# Calculated mean nearest-neighbour distance and density of crystals of space group Pm that contain germanium

Calculated values of mean nearest-neighbour distance and density are tabulated for 13 crystals of space group Pm that contain germanium. The method is LDA and the program VASP. Unlike the other columns, the mean atomic mass comes directly from the formula.

| crystal | mean nearest-neighbour distance (Å) | density (g/cm³) | mean atomic mass (u) |
|---|---|---|---|
| Si7Ge | 2.343 | 2.8 | 34 |
| Si5GeSn2 | 2.414 | 4.0 | 56 |
| Si3Ge3N8 | 1.761 | 4.4 | 30 |
| Ge3Sn3N8 | 1.897 | 5.9 | 49 |
| Ni4Si3Ge | 2.261 | 6.8 | 49 |
| Pd4Si3Ge | 2.425 | 8.3 | 73 |
| Co3PtSi2Ge2 | 2.303 | 9.4 | 72 |
| Co2NiIrGe4 | 2.346 | 10.2 | 82 |
| Pd4Ge2SnPb | 2.555 | 10.7 | 112 |
| Ni4PtGe3 | 2.338 | 10.8 | 81 |
| Pt2Ru2Si3Ge | 2.409 | 11.0 | 94 |
| NiPdPt2Ge4 | 2.430 | 11.6 | 106 |
| Pt4Si3Ge | 2.421 | 12.9 | 117 |

At 12.9 g/cm³, the density of Pt4Si3Ge is the highest in the table. That of Si7Ge, 2.8 g/cm³, is the lowest. There is a general tendency for the mean atomic mass to increase with the density. Pt2Ru2Si3Ge and Pd4Ge2SnPb go against this: Pt2Ru2Si3Ge has the higher density (11.0 g/cm³ against 10.7 g/cm³), yet its mean atomic mass is lower (94 u against 112 u). Recall that density equals mean atomic mass divided by volume per atom. For masses in u and volumes in Å³ the conversion factor to g/cm³ is 1.6605. Averaged over the 5 crystals that contain platinum, the density is 11.1 g/cm³, against 6.6 g/cm³ for the rest. Calculations of this kind do not show whether all of these crystals can be made, and some exist only on paper.